This entry records elastic constant C44, shear modulus and lattice thermal conductivity at 300 K of 9 crystals of space group I-42d. The values were calculated with PBEsol, using the unnamed code.

| crystal | C44 (GPa) | shear modulus (GPa) | lattice thermal conductivity at 300 K (W/(m K)) |
|---|---|---|---|
| GaAgTe2 | 24.63 | 18.25 | 2.7 |
| CdPbAs2 | 26.02 | 18.93 | 6.5 |
| AlGaBi2 | 27.55 | 21.44 | 13.7 |
| CdPbP2 | 34.38 | 25.03 | 15.0 |
| CdGeAs2 | 38.25 | 28.71 | 6.5 |
| CuInS2 | 38.93 | 26.78 | 11.5 |
| In2AsP | 39.13 | 29.28 | 34.1 |
| ZnGeAs2 | 52.28 | 40.15 | 17.5 |
| ZnBeS2 | 62.73 | 48.01 | 21.1 |

In lattice thermal conductivity at 300 K, the table spanned 2.7 W/(m K) (GaAgTe2) to 34.1 W/(m K) (In2AsP). In most pairs of crystals, the one with the higher lattice thermal conductivity at 300 K also had the higher elastic constant C44. The comparison of AlGaBi2 with CdGeAs2 ran the other way. With 13.7 W/(m K) against 6.5 W/(m K), AlGaBi2 had the higher lattice thermal conductivity at 300 K, yet its elastic constant C44 of 27.55 GPa was lower than the 38.25 GPa of CdGeAs2.